The outward shift of the neighbours and defect formation energy of 8 point defects in crystals that contain aluminium were calculated with MACE-MPA-0+D3(BJ), using MACE, and are given in the table.

| crystal | crystal structure | defect | mean outward shift of neighbours (Å) | defect formation energy (eV) |
|---|---|---|---|---|
| Al2GaAs3 | I-4m2 | Al-on-Ga antisite, cell of 30 atoms | -0.01 | -0.2 |
| Sc2AlGaO6 | R3 | Al-on-Sc antisite (site 2 of 2), cell of 40 atoms | -0.12 | 1.6 |
| AlGa2As3 | P3m1 | Al-on-As antisite (next to 4 Ga), cell of 24 atoms | 0.02 | 1.8 |
| Al4Se3S | P3m1 | Al vacancy (site 2 of 4), cell of 31 atoms | -0.65 | 2.1 |
| Al2SeS | P-6m2 | Al-on-S antisite, cell of 32 atoms | 0.36 | 3.8 |
| YScAlN3 | P3m1 | N vacancy (next to 3 Sc and 3 Y), cell of 23 atoms | 0.05 | 3.8 |
| Al2GaInO6 | R3 | In vacancy, cell of 39 atoms | 0.06 | 7.7 |
| LaYAl2O6 | Imm2 | Y vacancy, cell of 39 atoms | 0.28 | 11.9 |

Defect formation energy spans from -0.2 eV for the Al-on-Ga antisite in Al2GaAs3 to 11.9 eV for the Y vacancy in LaYAl2O6. On the whole, defect formation energy follows outward shift of the neighbours: the larger the outward shift of the neighbours, the higher the defect formation energy, with exceptions.

The Al-on-Ga antisite in Al2GaAs3 and the Al vacancy in Al4Se3S go against this: the Al-on-Ga antisite in Al2GaAs3 has the larger outward shift of the neighbours (-0.01 Å against -0.65 Å) but the lower defect formation energy (-0.2 eV against 2.1 eV). Crystals that contain oxygen (3 of them) average 7.1 eV in defect formation energy. The others average 2.3 eV.

All defects are neutral, with energies referred to atoms exchanged with the pure elements.